For 12 crystals of space group P3m1 we list here the effective electron mass, band gap and effective hole mass, which were obtained from calculations with GLLB-SC, carried out in GPAW. All structures had first been relaxed with PBEsol, and the present calculations were carried out on these relaxed structures.

| crystal | electron mass (mₑ) | band gap (eV) | hole mass (mₑ) |
|---|---|---|---|
| YGa4InN6 | 0.181 | 1.683 | 0.69 |
| Ga2InP3 | 0.121 | 1.866 | 0.25 |
| BeCd3Se2S2 | 0.174 | 2.012 | 0.44 |
| Be2HgS3 | 0.296 | 2.239 | 0.65 |
| Zn4SeS3 | 0.186 | 2.900 | 0.43 |
| MgZnSe2 | 0.165 | 2.944 | 0.42 |
| MgCdSeS | 0.215 | 3.247 | 0.56 |
| Mg4TeSe3 | 0.239 | 3.530 | 0.58 |
| Mg3Te2S | 0.274 | 3.646 | 0.54 |
| MgZn5S6 | 0.214 | 3.947 | 0.56 |
| Mg3CdSeS3 | 0.277 | 3.992 | 0.71 |
| CsRbSnF6 | 0.983 | 9.511 | 1.54 |

The effective electron mass and the band gap tend to go together: where the effective electron mass is larger, the band gap is mostly larger as well. The tendency does not hold everywhere. Compared with MgZn5S6, Be2HgS3 has the larger effective electron mass (0.296 mₑ against 0.214 mₑ) but a band gap that is smaller, 2.239 eV against 3.947 eV. Of the crystals listed, CsRbSnF6 has the largest band gap, 9.511 eV, and YGa4InN6 the smallest, at 1.683 eV.